I ran MACE-MPA-0 calculations in MACE 0.3.16 for 13 crystals that contain titanium, and the table collects the resulting elastic constant C13 and density.

```
crystal             C13 (GPa)  density (g/cm³)
TiW2 (CdI2 type)          201             14.3
Ti2ZnNi (P4/mmm)          112              6.3
BaTi3O6 (P4/mmm)          104              5.1
HfTi4Cr2N7 (R3m)          159              7.0
Zr2Ti2MoC5 (R3m)          164              6.3
ZrTi4N5 (R-3m)            170              5.8
Zr2TiSiO8 (I-4m2)         138              4.4
TiMo3N4 (P6_3/mmc)        247              8.1
SrTi2PbO6 (I4mm)           72              6.4
TiMoN (I-4m2)             163              7.2
KTiPI (R3m)                24              3.7
Zr2TiNb2N5 (R-3m)         238              7.2
Ti2AlB (P6_3/mmc)          76              3.8
```

TiMo3N4 has the highest elastic constant C13, at 247 GPa, while KTiPI has the lowest, at 24 GPa. The density and the elastic constant C13 broadly move together here. A higher density usually means a higher elastic constant C13, though not in every case. An example that does not fit is SrTi2PbO6 against Zr2TiSiO8: 6.4 g/cm³ against 4.4 g/cm³ in density, but 72 GPa against 138 GPa in elastic constant C13, so the elastic constant C13 of SrTi2PbO6 is lower. If you take only the 5 crystals that contain nitrogen, their mean elastic constant C13 is 195 GPa. For the others it is 111 GPa.